### Calculated volume per atom and density of states near the Fermi level for crystals of four elements

Here are 10 crystals of four elements with their volume per atom and density of states near the Fermi level, calculated with PBEsol using VASP.

| crystal | volume per atom (Å³) | DOS within 0.2 eV of the Fermi level (states/eV per atom) |
|---|---|---|
| TaSi3SnC3 (P3m1) | 13.7 | 0.5 |
| NiCu3Ag2Sn2 (Pm) | 15.1 | 0.4 |
| CrCoBi2O6 (P4mm) | 11.3 | 0.3 |
| Ba2Zr2Te3Se3 (Amm2) | 30.2 | 0.2 |
| ScTaInC (P-6m2) | 16.3 | 0.3 |
| GaB2AsN4 (Pm) | 8.8 | 0.0 |
| Li2NbBiO6 (P4/m) | 12.0 | 0.0 |
| TaWMo2P4 (Amm2) | 14.5 | 0.5 |
| V2InAgO6 (P4/mmm) | 10.7 | 0.4 |
| VNiSiGe (Pmn2_1) | 12.6 | 0.5 |

As far as this table goes, knowing the density of states near the Fermi level tells you little about the volume per atom. The largest volume per atom belongs to Ba2Zr2Te3Se3 (30.2 Å³), while GaB2AsN4 has the smallest (8.8 Å³).